### Density and volume per atom for a set of crystals that contain tin

This section reports the density and volume per atom of 12 crystals that contain tin. The values were computed at the PBEsol+D4 level using VASP. The mean atomic mass is not a calculated result. It follows directly from the chemical formula.

```
crystal         structure  density (g/cm³)  volume per atom (Å³)  mean atomic mass (u)
SnO2               rutile             6.91                  12.1                    50
Sr3SnO              Pm-3m             5.06                  26.1                    80
SnTe            rock salt             6.76                  30.2                   123
SnTe3               Fm-3m             7.90                  26.4                   125
SnO2             P4_2/mnm             6.91                  12.1                    50
SnTe            CsCl type             7.75                  26.4                   123
SnSe            rock salt             6.39                  25.7                    99
SnO2             fluorite             7.68                  10.9                    50
CuSn3              I4/mmm             7.92                  22.0                   105
AlSn              WC type             5.08                  23.8                    73
CsSnI3   cubic perovskite             4.71                  44.6                   126
SnO                P4/nmm             6.81                  16.4                    67
```

Crystals with a higher mean atomic mass tend to have a larger volume per atom as well. The tendency does not hold for CuSn3 and Sr3SnO. Of the two, CuSn3 has the higher mean atomic mass, at 105 u compared with 80 u. Its volume per atom, however, is smaller: 22.0 Å³ compared with 26.1 Å³. Among the 5 entries that contain oxygen, the mean volume per atom is 15.5 Å³. Among the other entries, it is 28.4 Å³.